Comparing crystals of three elements by volume per atom and Young's modulus

This step of the workflow collects the volume per atom and Young's modulus of 7 crystals of three elements, each calculated with PBEsol using the unnamed plane-wave code.

| crystal | structure | volume per atom (Å³) | Young's modulus (GPa) |
|---|---|---|---|
| NbMo3N4 | P-6m2 | 10.0 | 581.7 |
| TiNbCo6 | P-6m2 | 11.3 | 317.4 |
| Mg2ZnO3 | P2_1/m | 9.5 | 249.2 |
| Al4RuOs | Pmc2_1 | 13.9 | 224.5 |
| TaSN | P4/nmm | 12.6 | 204.8 |
| Al5RhMo2 | P4/mmm | 14.7 | 176.8 |
| ZrTiGe | Cmcm | 17.9 | 171.0 |

Across most of the table, the crystals with a higher Young's modulus are the ones with a smaller volume per atom. Mg2ZnO3 and NbMo3N4 are one counterexample. The Young's modulus of NbMo3N4 (581.7 GPa) is higher than that of Mg2ZnO3 (249.2 GPa), but the volume per atom of NbMo3N4 (10.0 Å³) is larger than that of Mg2ZnO3 (9.5 Å³). Looking at the Young's modulus column, NbMo3N4 comes out on top with 581.7 GPa and ZrTiGe at the bottom with 171.0 GPa.